The table below lists 18 crystals of space group P3m1. For each crystal it gives the longitudinal speed of sound, elastic constant C11 and maximum zone-centre phonon frequency without LO shift. All values were calculated with PET-OMAD-S+D3(BJ) in UPET.

```
crystal      longitudinal speed of sound (km/s)  C11 (GPa)  max. phonon at Γ, no LO shift (cm⁻¹)
AlGaInN3                                    6.9        280                                 796.6
Sc2AlInN4                                   6.7        233                                 724.7
Ga6As5P                                     4.8        130                                 361.4
Mg6TeSe3S2                                  4.6         67                                 377.5
Ga2InSb3                                    3.7         84                                 217.3
AlGaIn4As6                                  4.3        100                                 355.0
Ga5In3N8                                    6.3        262                                 701.1
ZnCdSe2                                     3.9         83                                 219.6
Zn5CdTe3Se3                                 3.8         84                                 237.7
Y2Al3GaN6                                   8.2        412                                 715.8
ZnSiN2                                      8.0        330                                1017.0
Al5InP6                                     6.9        145                                 478.0
Mg2ZnCdTe4                                  3.5         61                                 286.2
AlGaPN                                      6.9        187                                 544.4
AlGeP                                       6.2        144                                 445.4
Zn3Te2S                                     4.1        101                                 314.5
Ga2AsP                                      5.2        138                                 352.6
MgBeHgS3                                    4.5         89                                 613.9
```

The elastic constant C11 and the longitudinal speed of sound tend to move together. Where the elastic constant C11 is higher, the longitudinal speed of sound is usually higher too. A few crystals may not follow this. Be careful with this trend. For Ga5In3N8, the elastic constant C11 is 262 GPa and the longitudinal speed of sound is 6.3 km/s. For Al5InP6, the elastic constant C11 is 145 GPa and the longitudinal speed of sound is 6.9 km/s. Here the higher elastic constant C11 comes with a longitudinal speed of sound that is lower. The elastic constant C11 is highest for Y2Al3GaN6. Its value is 412 GPa. The elastic constant C11 is lowest for Mg2ZnCdTe4. Its value is 61 GPa.